Crystals that contain sulfur: calculated band gaps

For 9 crystals that contain sulfur, the band gaps given below were obtained from PBE+U calculations performed in Quantum ESPRESSO. The crystal structures had been relaxed beforehand with PBEsol. Unlike the other quantities, the mean atomic mass is obtained from the formula rather than from the calculations.

| crystal | structure | mean atomic mass (u) | band gap (eV) |
|---|---|---|---|
| ZnCdHgS3 | P3m1 | 79.1 | 0.55 |
| FeSeS | P2/m | 55.6 | 0.63 |
| Zn2Cd2SeS3 | P3m1 | 66.3 | 0.86 |
| FeSeS | P2_12_12 | 55.6 | 0.92 |
| MnCd2S3 | Imm2 | 62.7 | 0.97 |
| FeS2 | Pnnm | 40.0 | 1.29 |
| CdZnS2 | P3m1 | 60.5 | 1.49 |
| Zn4SeS3 | P-43m | 54.6 | 2.03 |
| ZnS | zinc blende | 48.7 | 2.35 |

In most cases, the band gap is smaller where the mean atomic mass is higher. MnCd2S3 and FeSeS (P2/m) depart from this tendency. MnCd2S3 has the higher mean atomic mass (62.7 u against 55.6 u), yet its band gap (0.97 eV) is larger than that of FeSeS (P2/m) (0.63 eV). Zn4SeS3 and FeS2 do not follow the tendency either. The mean atomic mass of Zn4SeS3 (54.6 u) is higher than that of FeS2 (40.0 u), and the band gap of Zn4SeS3 (2.03 eV) is nevertheless larger than that of FeS2 (1.29 eV). FeSeS (P2/m) and Zn4SeS3 have nearly the same mean atomic mass (55.6 u and 54.6 u), but their band gap differs clearly: 0.63 eV against 2.03 eV. With 2.35 eV, ZnS shows the largest band gap of the crystals listed, whereas ZnCdHgS3 shows the smallest band gap, 0.55 eV.